### Crystals that contain oxygen: elastic constant C13, elastic constant C33 and transverse speed of sound

This table gives elastic constant C13, elastic constant C33 and transverse speed of sound for 9 crystals that contain oxygen. They were computed in VASP 6.6.1 at the SCAN level. Unlike the other columns, the mean atomic mass follows directly from each formula.

```json
[
  {"crystal": "YAlO3", "structure": "R32", "C13 (GPa)": 128, "C33 (GPa)": 235.4, "transverse speed of sound (km/s)": 4.2, "mean atomic mass (u)": 32.8},
  {"crystal": "Ba2ZrPbO6", "structure": "P4/mmm", "C13 (GPa)": 79, "C33 (GPa)": 275.3, "transverse speed of sound (km/s)": 3.4, "mean atomic mass (u)": 66.9},
  {"crystal": "Ba2ZrSnO6", "structure": "P4/mmm", "C13 (GPa)": 91, "C33 (GPa)": 322.4, "transverse speed of sound (km/s)": 4.0, "mean atomic mass (u)": 58.1},
  {"crystal": "ZrAl2PbO6", "structure": "P4/mmm", "C13 (GPa)": 130, "C33 (GPa)": 374.2, "transverse speed of sound (km/s)": 4.4, "mean atomic mass (u)": 44.8},
  {"crystal": "MgZrAl2O6", "structure": "P4/mmm", "C13 (GPa)": 122, "C33 (GPa)": 396.9, "transverse speed of sound (km/s)": 5.2, "mean atomic mass (u)": 26.5},
  {"crystal": "SrZrAl2O6", "structure": "P4/mmm", "C13 (GPa)": 120, "C33 (GPa)": 403.5, "transverse speed of sound (km/s)": 5.3, "mean atomic mass (u)": 32.9},
  {"crystal": "CaZrAl2O6", "structure": "P4/mmm", "C13 (GPa)": 119, "C33 (GPa)": 427.6, "transverse speed of sound (km/s)": 5.7, "mean atomic mass (u)": 28.1},
  {"crystal": "TiO2", "structure": "P4_2/mnm", "C13 (GPa)": 165, "C33 (GPa)": 502.2, "transverse speed of sound (km/s)": 5.1, "mean atomic mass (u)": 26.6},
  {"crystal": "HfO2", "structure": "P4_2/mnm", "C13 (GPa)": 164, "C33 (GPa)": 509.3, "transverse speed of sound (km/s)": 3.5, "mean atomic mass (u)": 70.2}
]
```

The mean atomic mass and the transverse speed of sound tend to move in opposite directions: a higher mean atomic mass usually goes with a lower transverse speed of sound. SrZrAl2O6 departs from this pattern relative to TiO2. Its mean atomic mass is higher, 32.9 u against 26.6 u, while its transverse speed of sound is higher, 5.3 km/s against 5.1 km/s.